The following table holds results for 6 crystals of space group Imma, namely their band gap and effective electron mass. These were computed with GLLB-SC in GPAW. The calculations start from structures that were relaxed earlier with PBEsol. Unlike the other columns, the mean atomic mass needs no calculation, since it is fixed by the formula alone.

```
crystal   mean atomic mass (u)  band gap (eV)  electron mass (mₑ)
SiO2                      20.0           10.1               0.668
MgZnSnO4                  38.9            3.8               0.352
ZrSnS4                    56.4            1.3               0.341
ZnAlGaO4                  32.3            5.6               0.339
HfSnS4                    70.9            1.3               0.320
Si2PbN4                   45.6            1.1               0.284
```

In this table, a larger band gap mostly goes along with a lower mean atomic mass. This does not hold for HfSnS4 and Si2PbN4. Although HfSnS4 has the larger band gap of the two (1.3 eV against 1.1 eV), its mean atomic mass is higher, at 70.9 u against 45.6 u.

The two ends of the band gap column are SiO2, whose value of 10.1 eV is the largest, and Si2PbN4, whose value of 1.1 eV is the smallest. Taken together, the 3 crystals in the table that contain oxygen have a mean band gap of 6.5 eV. For the other crystals, the mean is 1.2 eV.